For 9 films that contain hafnium, mean nearest-neighbour distance and surface energy were computed at the SevenNet-0 level using SevenNet 0.13.0 and are summarized in the table.

\begin{tabular}{lrrrr}
\hline
crystal & crystal structure & film & mean nearest-neighbour distance (Å) & surface energy (J/m²) \\
\hline
HfNi3(0001) & P6\_3/mmc & 10.7 Å & 2.516 & 1.721 \\
HfNi2Si2(100) & I4/mmm & 5.6 Å & 2.362 & 1.807 \\
Hf2CN(010) & Pmmn & 6.9 Å & 2.251 & 1.461 \\
ScHf2C3(10-10) & P-3m1 & 8.5 Å & 2.223 & 3.394 \\
Hf4CN(100) & Cmmm & 7.6 Å & 2.205 & 1.892 \\
ZrHfTiN3(010) & Imm2 & 9.0 Å & 2.128 & 1.164 \\
ZrHf2CN(11-20) & R3m & 4.9 Å & 2.120 & 2.147 \\
HfTiC(11-20) & R3m & 7.9 Å & 2.090 & 2.274 \\
HfTiO4(100) & I-4m2 & 5.9 Å & 1.902 & 0.663 \\
\hline
\end{tabular}

The mean nearest-neighbour distance ranges from 1.902 Å for HfTiO4(100) to 2.516 Å for HfNi3(0001). Surface energy varies independently of mean nearest-neighbour distance across the listed crystals, as far as the table shows.